Films with (010) faces: mean nearest-neighbour distance, ionisation energy and band gap

Here are calculated values for 9 films with (010) faces, covering mean nearest-neighbour distance, ionisation energy and band gap, obtained with PBEsol using VASP.

| crystal | crystal structure | film | mean nearest-neighbour distance (Å) | ionisation energy (eV) | band gap (eV) |
|---|---|---|---|---|---|
| NaMoO3F(010) | P2_1/m | 3.7 Å | 1.8667 | 8.07 | 3.8 |
| AlGa3As2P2(010) | Cm | 3.9 Å | 2.3242 | 5.50 | 1.7 |
| MgZn2CdTe4(010) | Cm | 6.6 Å | 2.6410 | 5.33 | 1.7 |
| AlGaInAs3(010) | Imm2 | 8.2 Å | 2.4764 | 5.03 | 0.9 |
| MgSiN2(010) | Pna2_1 | 9.7 Å | 1.7926 | 5.54 | 2.9 |
| Pb2TeSe(010) | – | 8 Å, Se at the surface | 3.0055 | 4.84 | 0.5 |
| Cd4TeSeS2(010) | Cm | 6.4 Å | 2.5381 | 5.73 | 1.8 |
| MgGeAs2(010) | Pna2_1 | 4.2 Å | 2.3976 | 5.41 | 1.3 |
| ZrGeO4(010) | Cmmm | 6.7 Å | 1.9101 | 7.53 | 1.8 |

The ionisation energy is highest for NaMoO3F(010), at 8.07 eV, and lowest for Pb2TeSe(010), at 4.84 eV. On the whole, a larger band gap goes along with a higher ionisation energy in this set. The trend breaks for MgSiN2(010) relative to ZrGeO4(010), where a larger band gap (2.9 eV rather than 1.8 eV) comes with an ionisation energy that is lower, namely 5.54 eV rather than 7.53 eV.